Below are 9 crystals that contain indium. The effective hole mass, elastic constant C13 and Debye temperature shown for them are r2SCAN results from the unnamed code.

```
crystal      structure  hole mass (mₑ)  C13 (GPa)  elastic Debye temperature (K)
AlGaIn4N6         P3m1            0.24      100.1                         447.41
Sc3InN4           R-3m            0.41       96.6                         734.28
AlIn5N6           P31m            0.24       94.9                         433.59
GaInS3             R32            0.66       54.0                         311.98
Al3Ga2InP6        P31m            0.34       39.8                         453.58
AgInTe2          I-42d            0.15       36.1                         160.78
InBSbP             R3m            0.16       34.5                         359.88
AlGaInAs3       P6_3mc            0.16       31.2                         316.30
AlGa2In3As6       P3m1            0.11       31.0                         290.54
```

Now compare the elastic constant C13 with the effective hole mass. Crystals whose elastic constant C13 is higher mostly have a larger effective hole mass too. This is a tendency, not a strict rule. Not every pair follows this. For AlGaIn4N6, the elastic constant C13 is 100.1 GPa, above the 54.0 GPa of GaInS3. But the effective hole mass of AlGaIn4N6 is 0.24 mₑ, which is smaller than the 0.66 mₑ of GaInS3. In the table, GaInS3 has the largest effective hole mass. That value is 0.66 mₑ. At the other end sits AlGa2In3As6, with 0.11 mₑ.